For 10 films with (10-10) faces, the ionisation energy and band gap given in the table were obtained from LDA calculations performed with Quantum ESPRESSO.

| crystal | crystal structure | film | ionisation energy (eV) | band gap (eV) |
|---|---|---|---|---|
| RbFeMo2O8(10-10) | P-3m1 | 9.7 Å | 5.23 | 0.5 |
| Al4SbAs3(10-10) | – | 14 Å, Sb at the surface | 4.63 | 0.6 |
| Al4As3N(10-10) | – | 14 Å, N at the surface | 4.93 | 0.9 |
| InSb(10-10) | wurtzite | 3.9 Å | 5.02 | 1.1 |
| Ga3As2P(10-10) | – | 10 Å, P at the surface | 5.37 | 1.1 |
| GaInO3(10-10) | P6_3/mmc | 5.7 Å | 6.65 | 1.5 |
| SiGe3(10-10) | P6_3mc | 3.4 Å, H-capped | 5.00 | 1.7 |
| AlP(10-10) | wurtzite | 16.6 Å | 5.81 | 1.7 |
| ZnS(10-10) | wurtzite | 6.5 Å | 6.08 | 2.3 |
| Cs2ZrF6(10-10) | P-3m1 | 21.4 Å | 7.66 | 6.9 |

A higher ionisation energy is mostly found in crystals whose band gap is also larger. Not all pairs follow the trend. For SiGe3(10-10), the band gap is larger than for Ga3As2P(10-10) (1.7 eV against 1.1 eV), while the ionisation energy of SiGe3(10-10) (5.00 eV) is lower than that of Ga3As2P(10-10) (5.37 eV). Averaged over the 3 crystals that contain arsenic, the ionisation energy is 4.98 eV, compared with 5.92 eV for the others. The ionisation energy ranges from 4.63 eV for Al4SbAs3(10-10) to 7.66 eV for Cs2ZrF6(10-10).